**The density of states near the Fermi level and elastic constant C12 of crystals of space group P-3m1 from calculation**

For 8 crystals of space group P-3m1, the density of states near the Fermi level and elastic constant C12 were computed at the PBEsol level with Quantum ESPRESSO 7.5. The values are given in the table.

```
crystal    DOS within 0.2 eV of the Fermi level (states/eV per atom)  C12 (GPa)
Zr2TaC2N                                                        0.28        139
SrAl2H2                                                         0.06         29
SrGa2H2                                                         0.05         28
Zr3CN2                                                          0.30        133
GaTlAg2O4                                                       0.22         82
SrIn2H2                                                         0.06         37
BaSn2Sb2                                                        0.63         53
IrRu                                                            0.85        217
```

Crystals with a higher elastic constant C12 mostly showed a higher density of states near the Fermi level as well. Against this tendency, the elastic constant C12 of Zr2TaC2N (139 GPa) exceeded that of BaSn2Sb2 (53 GPa), while the density of states near the Fermi level of Zr2TaC2N, at 0.28 states/eV per atom, was lower than that of BaSn2Sb2, at 0.63 states/eV per atom. The elastic constant C12 ranged from 28 GPa for SrGa2H2 to 217 GPa for IrRu.